## Maximum shift of a host atom, gap between filled and empty levels and outward shift of the neighbours of point defects in crystals that contain tungsten

This section looks at 10 point defects in crystals that contain tungsten. For each of them, the maximum shift of a host atom, gap between filled and empty levels and outward shift of the neighbours were calculated with GFN1-xTB, using tblite.

```
crystal    crystal structure                                                     defect  max. shift of a host atom (Å)  gap between filled and empty levels (eV)  mean outward shift of neighbours (Å)
WMo3Se5S3               P3m1                  S vacancy (site 3 of 3), cell of 35 atoms                          0.193                                     0.518                                −0.154
WMoSeS3                 P3m1                               Se vacancy, cell of 23 atoms                          0.178                                     0.449                                −0.115
WSeS                   P-3m1                 Se vacancy (site 2 of 2), cell of 35 atoms                          0.157                                     0.619                                −0.125
W3MoSe4S4                 Pm           Se-on-W antisite (site 1 of 3), cell of 24 atoms                          0.150                                     0.303                                 0.023
W4Se3S5                   Pm                  S vacancy (site 2 of 5), cell of 23 atoms                          0.076                                     0.215                                −0.058
WMo3Se8                P-6m2           W-on-Mo antisite (site 1 of 2), cell of 36 atoms                          0.039                                     0.961                                −0.039
W2Mo2Se7S               P3m1           W-on-Mo antisite (site 2 of 2), cell of 36 atoms                          0.036                                     0.988                                −0.034
WMoSe2S2                  Pm  Mo-on-W antisite (next to 4 S and 2 Se), cell of 24 atoms                          0.034                                     1.258                                 0.028
W3MoSe2S6               P3m1           Mo-on-W antisite (site 1 of 3), cell of 36 atoms                          0.025                                     0.787                                 0.024
W4SeS7                  P3m1                         S-on-Se antisite, cell of 48 atoms                          0.020                                     1.369                                −0.016
```

The largest maximum shift of a host atom is found for the S vacancy in WMo3Se5S3 and the smallest for the S-on-Se antisite in W4SeS7, with values of 0.193 Å and 0.020 Å. Crystals with a larger maximum shift of a host atom mostly have a smaller outward shift of the neighbours, although this is a tendency and not a strict rule. The Se-on-W antisite in W3MoSe4S4 departs from this tendency: its maximum shift of a host atom is larger than that of the W-on-Mo antisite in WMo3Se8 (0.150 Å against 0.039 Å), yet its outward shift of the neighbours is larger (0.023 Å against −0.039 Å).